The workflow computed density, mean nearest-neighbour distance and minimum direct gap for 10 crystals that contain bismuth. It used PBE as the method and VASP 6.6.1 as the program. The results are collected in the following table. The mean atomic mass is fixed by the composition. The calculations play no part in it.

| crystal | structure | density (g/cm³) | mean atomic mass (u) | mean nearest-neighbour distance (Å) | minimum direct gap (eV) |
|---|---|---|---|---|---|
| CaBi2O4 | Cmcm | 7.747 | 74.58 | 2.37 | 1.43 |
| LaGa2BiO6 | I-42m | 8.042 | 58.33 | 2.09 | 2.55 |
| Na2Pb6BiSbO12 | R-3 | 8.427 | 82.36 | 2.20 | 1.22 |
| K2TaBiO6 | Fm-3m | 6.671 | 56.41 | 2.19 | 0.32 |
| TaPb2BiO6 | I4/m | 9.709 | 90.03 | 2.17 | 1.94 |
| TiZnBi2 | P3m1 | 7.131 | 132.80 | 2.79 | 0.72 |
| AlBiO3 | R-3 | 5.888 | 56.79 | 1.95 | 3.46 |
| LiTi2BiO6 | P4/mmm | 5.754 | 40.76 | 2.09 | 2.32 |
| YbMg2Bi2 | P-3m1 | 7.049 | 127.92 | 3.01 | 0.36 |
| Ag6BiSbSe6 | R3 | 6.675 | 103.70 | 2.62 | 1.21 |

The largest minimum direct gap in the table is that of AlBiO3, 3.46 eV. The smallest is that of K2TaBiO6, 0.32 eV. As a rule, the mean nearest-neighbour distance is smaller in crystals whose minimum direct gap is larger. Ag6BiSbSe6 and K2TaBiO6 are an example of an exception. Although the minimum direct gap of Ag6BiSbSe6 is larger, at 1.21 eV against 0.32 eV, its mean nearest-neighbour distance is larger, at 2.62 Å against 2.19 Å.